Mean nearest-neighbour distance and density in crystals that contain germanium

For 9 crystals that contain germanium, we calculated the mean nearest-neighbour distance and density with PBEsol, using GPAW. The results are collected in the table that follows. Unlike the other columns, the mean atomic mass requires no calculation of the crystal. The formula alone fixes it.

```
crystal                mean atomic mass (u)  mean nearest-neighbour distance (Å)  density (g/cm³)
GeSe (zinc blende)                    75.80                                 2.70             4.17
HfTiGe2 (Pmma)                        92.90                                 2.68             9.10
Mo5Ge3 (P6_3/mcm)                     87.20                                 2.54             9.66
Si5Ge3 (Pmm2)                         44.79                                 2.38             3.52
Si3Ge2C (Cm)                          40.25                                 2.11             3.91
TaGeC2 (R3m)                          69.40                                 2.03             8.76
TiGeC2 (P3m1)                         36.13                                 2.00             4.80
SiGeSnN4 (I2_12_12_1)                 39.35                                 1.81             5.53
Ge2SnO6 (C2)                          40.00                                 1.79             4.53
```

No crystal here exceeds GeSe in mean nearest-neighbour distance, which reaches 2.70 Å, and none falls below Ge2SnO6, at 1.79 Å. There is a general tendency in the table for a higher mean atomic mass to go along with a larger mean nearest-neighbour distance. The tendency does not hold everywhere. Compared with TiGeC2, Ge2SnO6 has a higher mean atomic mass (40.00 u against 36.13 u) but a smaller mean nearest-neighbour distance (1.79 Å against 2.00 Å).